Crystals of three elements compared by volume per atom and density

These 9 crystals of three elements are listed with their volume per atom and density, which we calculated with r2SCAN+D3(BJ) in VASP. Unlike the other columns, the mean atomic mass is fixed by the formula rather than calculated.

| crystal | structure | volume per atom (Å³) | mean atomic mass (u) | density (g/cm³) |
|---|---|---|---|---|
| Nb4Se3S5 | P3m1 | 20.48 | 64.07 | 5.19 |
| NbGe2Sb | P3m1 | 24.32 | 89.98 | 6.14 |
| NbBiTe4 | P2_1/m | 30.04 | 135.38 | 7.48 |
| ReWS4 | Cm | 17.83 | 83.05 | 7.73 |
| CuC2N3 | Cmcm | 12.71 | 21.60 | 2.82 |
| AlBP2 | P-4m2 | 15.64 | 24.93 | 2.65 |
| Al2SbP | P-4m2 | 24.34 | 51.67 | 3.53 |
| TiSeS | P2/m | 20.49 | 52.97 | 4.29 |
| Si3GeS8 | I-42m | 21.06 | 34.45 | 2.72 |

A higher density usually comes with a higher mean atomic mass here, with some exceptions. Take ReWS4 and NbGe2Sb: the density is higher for ReWS4 (7.73 g/cm³ against 6.14 g/cm³), but the mean atomic mass is lower (83.05 u against 89.98 u). The volume per atom decides it here. For NbGe2Sb it is 24.32 Å³, for ReWS4 only 17.83 Å³. Since density is the mean atomic mass divided by that volume, NbGe2Sb ends up less dense even though its atoms are heavier. Looking at density, the range runs from 2.65 g/cm³ for AlBP2 up to 7.73 g/cm³ for ReWS4. The 3 crystals that contain niobium have a mean density of 6.27 g/cm³. For the others it is 3.96 g/cm³.